**Mean nearest-neighbour distance, minimum direct gap and effective electron mass, crystals of space group C2/m**

Mean nearest-neighbour distance, minimum direct gap and effective electron mass of 7 crystals of space group C2/m, from PBEsol calculations in VASP 6.6.1.

| crystal | mean nearest-neighbour distance (Å) | minimum direct gap (eV) | electron mass (mₑ) |
|---|---|---|---|
| Mg2N2O7 | 1.48 | 0.5 | 0.7 |
| Ba2LaAg5Te6 | 2.88 | 1.1 | 0.5 |
| YCu3Bi2O6 | 1.94 | 1.6 | 1.7 |
| SiGe3O8 | 1.83 | 2.2 | 0.3 |
| Mg5CdO6 | 2.11 | 2.9 | 0.3 |
| Si3SnO8 | 1.81 | 3.3 | 0.4 |
| Mg3HgF8 | 2.01 | 3.3 | 0.6 |

No clear link between effective electron mass and mean nearest-neighbour distance appears here. The largest mean nearest-neighbour distance belongs to Ba2LaAg5Te6 at 2.88 Å, the smallest mean nearest-neighbour distance to Mg2N2O7 at 1.48 Å.